# Crystals that contain gallium compared by Young's modulus, maximum zone-centre phonon frequency without LO shift and longitudinal speed of sound

The table lists the Young's modulus, maximum zone-centre phonon frequency without LO shift and longitudinal speed of sound of 8 crystals that contain gallium, calculated with MACE-MPA-0 in MACE. Unlike the other columns, the mean atomic mass follows directly from the formula.

```
crystal,mean atomic mass (u),Young's modulus (GPa),"max. phonon at Γ, no LO shift (cm⁻¹)",longitudinal speed of sound (km/s)
CaGa5 (F-43m),64.8,21.14,208,3.1
Ba3GaO (Pm-3m),99.5,43.34,116,3.3
Li2GaInS4 (I-4),40.8,55.56,369,4.8
Al3Ga2InSb6 (Pm),88.8,61.21,293,4.1
Al2GaB3P6 (P3m1),28.5,107.39,560,6.9
ScNbGa2 (Pmmm),69.3,146.46,214,5.4
Y4GaN5 (R-3m),49.5,173.06,555,6.4
GaInO3 (R3c),46.5,187.43,605,6.2
```

The highest longitudinal speed of sound belongs to Al2GaB3P6, the lowest to CaGa5. The maximum zone-centre phonon frequency without LO shift tends to be higher where the longitudinal speed of sound is higher. One exception: Ba3GaO has a higher longitudinal speed of sound than CaGa5 (3.3 km/s against 3.1 km/s), while its maximum zone-centre phonon frequency without LO shift is lower (116 cm⁻¹ against 208 cm⁻¹). These results do not establish that each crystal can be made, and some of them exist only on paper.